The table below lists the elastic constant C33 and lattice parameter c of 14 crystals of space group I-42m that contain selenium, all calculated with PET-MAD-S 1.6 in UPET.

```
crystal,C33 (GPa),c (Å)
In4GeSb2Se,65,12.867
BeAg2SnSe4,85,12.741
Ca2InAgSe4,41,12.289
MgCd2HgSe4,60,12.246
Al4GeSb2Se,88,12.043
Zn4Te3Se,72,12.001
Mg2InAgSe4,58,11.837
TiAg4Se4,51,11.807
AlCd2AgSe4,61,11.544
LiAlCd2Se4,56,11.489
MgZn3Se4,79,11.455
Cu2AgSbSe4,71,11.310
Zn2AlAgSe4,75,11.197
Cu2HgSiSe4,79,10.908
```

Knowing the elastic constant C33 of a crystal in this table tells us little about its lattice parameter c. Averaged over the 3 crystals that contain indium, the elastic constant C33 is 55 GPa. For the remaining crystals the mean is 71 GPa. Of the crystals listed, Al4GeSb2Se has the highest elastic constant C33, 88 GPa, and Ca2InAgSe4 the lowest, 41 GPa.